## Results for crystals of space group P4/mmm that contain oxygen: transverse speed of sound, maximum zone-centre phonon frequency without LO shift, elastic constant C44 and elastic constant C11

The table below lists the transverse speed of sound, maximum zone-centre phonon frequency without LO shift, elastic constant C44 and elastic constant C11 of 15 crystals of space group P4/mmm that contain oxygen, which I calculated with rigid-ion Morse in LAMMPS. Calculations of this kind cannot tell whether every crystal listed here can be synthesised, and some are known only as computed structures.

```
crystal,transverse speed of sound (km/s),"max. phonon at Γ, no LO shift (cm⁻¹)",C44 (GPa),C11 (GPa)
Ba3Zr2SnO9,3.93,835.25,87.12,342.9
Ba3ZrSn2O9,3.77,863.41,91.97,306.7
Ba3Zr2TiO9,4.08,850.68,94.16,332.2
CaZr2ZnO6,4.58,925.98,58.86,428.9
Ba3TiSn2O9,3.67,680.74,106.57,253.5
SrAl2SnO6,3.56,848.82,109.38,238.9
Nd2TiZnO6,3.55,759.05,78.59,287.6
Ba4Zr3SnO12,3.97,829.30,85.97,351.0
Sr3Ti2SnO9,4.19,785.33,110.39,265.4
SrZnO2,3.12,582.82,44.04,159.8
Mg2ZrTiO6,4.98,1073.48,72.19,299.7
BaCaZr2O6,4.31,923.13,65.71,398.0
Ba4CaSn5O15,3.64,806.19,90.31,272.9
Ba2ZrGeO6,4.03,896.61,108.91,316.9
Sr3Zr2SnO9,4.21,900.51,76.47,367.2
```

The transverse speed of sound and the maximum zone-centre phonon frequency without LO shift mostly rise together in this table: a higher transverse speed of sound usually goes with a higher maximum zone-centre phonon frequency without LO shift. This does not hold for Sr3Ti2SnO9 and Ba3ZrSn2O9. Although the transverse speed of sound of Sr3Ti2SnO9 is higher (4.19 km/s compared with 3.77 km/s), its maximum zone-centre phonon frequency without LO shift of 785.33 cm⁻¹ is lower than the 863.41 cm⁻¹ of Ba3ZrSn2O9.